This table lists the maximum zone-centre phonon frequency without LO shift and basal-plane phonon-limited resistivity at 300 K of 16 crystals that contain nickel. We calculate all values with PBEsol in the unnamed plane-wave code.

| crystal | structure | max. phonon at Γ, no LO shift (cm⁻¹) | basal-plane phonon-limited resistivity at 300 K (μΩ cm) |
|---|---|---|---|
| InNi2Au | P4/mmm | 227 | 13.14 |
| NiCuRu2 | P3m1 | 286 | 14.63 |
| Al3NiPt | P3m1 | 385 | 5.14 |
| In2Ni3Pd | P-6m2 | 286 | 45.35 |
| Ni3AuSn2 | P6/mmm | 262 | 15.43 |
| NiRu | R-3m | 248 | 10.20 |
| In3NiCu | P3m1 | 213 | 6.24 |
| Ni2Pt2SiGe | P4mm | 434 | 9.89 |
| In2Ni3Sn | P6/mmm | 255 | 18.02 |
| GaNiCu | P3m1 | 259 | 9.94 |
| In3NiPd | P3m1 | 202 | 7.32 |
| In4NiPd | P4/mmm | 187 | 5.63 |
| Hf2Ni | I4/mcm | 225 | 124.70 |
| InNiAu2 | I-4m2 | 168 | 13.48 |
| In2Ni3Ag | P-6m2 | 265 | 18.40 |
| NiPdSi4 | P4/mmm | 368 | 20.43 |

Hf2Ni has the highest basal-plane phonon-limited resistivity at 300 K in the table, at 124.70 μΩ cm, and Al3NiPt has the lowest, at 5.14 μΩ cm. Across these crystals, the maximum zone-centre phonon frequency without LO shift and the basal-plane phonon-limited resistivity at 300 K do not relate in any obvious pattern. InNi2Au and Hf2Ni have nearly the same maximum zone-centre phonon frequency without LO shift (227 cm⁻¹ and 225 cm⁻¹) but clearly different basal-plane phonon-limited resistivities at 300 K (13.14 μΩ cm and 124.70 μΩ cm).